## Table of density, mean nearest-neighbour distance and formation energy for crystals of space group Cmmm that contain gold

The table lists the density, mean nearest-neighbour distance and formation energy of 13 crystals of space group Cmmm that contain gold, calculated with PBEsol in GPAW. Unlike the calculated columns, the mean atomic mass comes from the formula.

| crystal | density (g/cm³) | mean nearest-neighbour distance (Å) | formation energy (eV/atom) | mean atomic mass (u) |
|---|---|---|---|---|
| TiAuPd | 12.3 | 2.72 | -0.60 | 117 |
| In3Ni2Au | 9.9 | 2.65 | -0.22 | 110 |
| Y2MgNiAu | 7.2 | 2.80 | -0.58 | 92 |
| In2Ag9Au | 11.1 | 2.87 | -0.06 | 116 |
| AlIn3Au2 | 9.7 | 2.71 | -0.28 | 128 |
| Au7Pd | 18.2 | 2.85 | -0.03 | 186 |
| AuAsF4 | 5.9 | 2.10 | -1.24 | 58 |
| Zr2InCoAu | 10.1 | 2.66 | -0.56 | 111 |
| CdAuGe8 | 7.2 | 2.53 | 0.16 | 89 |
| Mn3Zn2Au | 9.9 | 2.65 | 0.11 | 82 |
| Zr2InCuAu | 9.9 | 2.69 | -0.43 | 112 |
| Zr2InNiAu | 10.0 | 2.67 | -0.59 | 111 |
| AgAu2 | 15.9 | 2.72 | 0.02 | 167 |

The largest mean nearest-neighbour distance in the table belongs to In2Ag9Au (2.87 Å), the smallest mean nearest-neighbour distance to AuAsF4 (2.10 Å). Crystals with a larger mean nearest-neighbour distance tend to have a higher mean atomic mass as well. Compared with Zr2InCuAu, Y2MgNiAu has a larger mean nearest-neighbour distance (2.80 Å versus 2.69 Å) and yet a lower mean atomic mass (92 u versus 112 u). A further departure occurs for In2Ag9Au and AgAu2: although In2Ag9Au has a larger mean nearest-neighbour distance (2.87 Å versus 2.72 Å), its mean atomic mass (116 u) is lower than that of AgAu2 (167 u).